## Crystals that contain silicon: computed band gaps

Below are the band gaps of 9 crystals that contain silicon. These were computed, not measured. We used WC as run in ABINIT 10.8.3. A prior relaxation with PBEsol supplied the crystal structures. We did not calculate the mean atomic mass. We read it off the chemical formula. A calculation of this kind says nothing on whether a crystal can be made. Some of these are known only on paper.

| crystal | band gap (eV) | mean atomic mass (u) |
|---|---|---|
| SiO2 (I-42d) | 5.931 | 20.03 |
| SiC (P6_3mc) | 2.147 | 20.05 |
| Si8GeSnC10 (Pm) | 0.975 | 26.81 |
| MgSiP2 (I-42d) | 1.152 | 28.58 |
| CaSi2 (I4_1/amd) | 0.000 | 32.08 |
| Ge2SiN4 (spinel) | 1.670 | 32.77 |
| Si5Ge3PbC3 (P3m1) | 0.000 | 50.13 |
| SiGe3 (P3m1) | 0.000 | 61.49 |
| Hf3TaSi3Ge (Pm) | 0.000 | 109.16 |

Band gap and mean atomic mass tended to move in opposite directions. A larger band gap usually came with a lower mean atomic mass. Compare Ge2SiN4 with Si8GeSnC10. The band gap of Ge2SiN4 was 1.670 eV, that of Si8GeSnC10 was 0.975 eV. The mean atomic mass came to 32.77 u and 26.81 u. So the mean atomic mass of Ge2SiN4 was higher, against the tendency.